Calculations with LDA+U in VASP 6.6.1 give the band gap and net spin moment per atom of the 13 crystals that contain manganese listed in the table below. The geometry of each crystal comes from an earlier relaxation with PBEsol, which is a different method from the one used here. The mean atomic mass needs no calculation of this kind, since the formula determines it.

| crystal | structure | mean atomic mass (u) | band gap (eV) | net moment per atom (μB) |
|---|---|---|---|---|
| DyMn2Si2 | I4/mmm | 65.71 | 0.000 | 1.5 |
| MnBi2Se4 | C2/m | 112.68 | 0.533 | 0.7 |
| BaSrMn2O6 | Fm-3m | 43.08 | 0.000 | 0.6 |
| Ca3MnO4 | C2/m | 29.90 | 2.387 | 0.6 |
| MnAsPO6 | P312 | 28.54 | 2.172 | 0.6 |
| MnP2O6 | P-31m | 23.65 | 4.114 | 0.6 |
| Nb2MnO6 | P4_2/mnm | 37.42 | 0.993 | 0.6 |
| Y2Mn2O7 | Fd-3m | 36.33 | 1.282 | 0.5 |
| La2Mn2O7 | Fd-3m | 45.43 | 0.945 | 0.5 |
| BaY2MnO5 | Immm | 50.01 | 0.000 | 0.5 |
| SrMnTeO6 | P312 | 40.68 | 2.227 | 0.3 |
| Mg3MnO4 | C2/m | 23.98 | 2.593 | 0.0 |
| Mn4ZnCdO8 | F222 | 37.54 | 1.545 | 0.0 |

The band gap tends to run against the mean atomic mass. Crystals whose mean atomic mass is higher mostly show a smaller band gap, though not in every case. One departure from the rule is found in SrMnTeO6, whose mean atomic mass of 40.68 u is higher than the 36.33 u of Y2Mn2O7, while its band gap of 2.227 eV is larger than the 1.282 eV of Y2Mn2O7.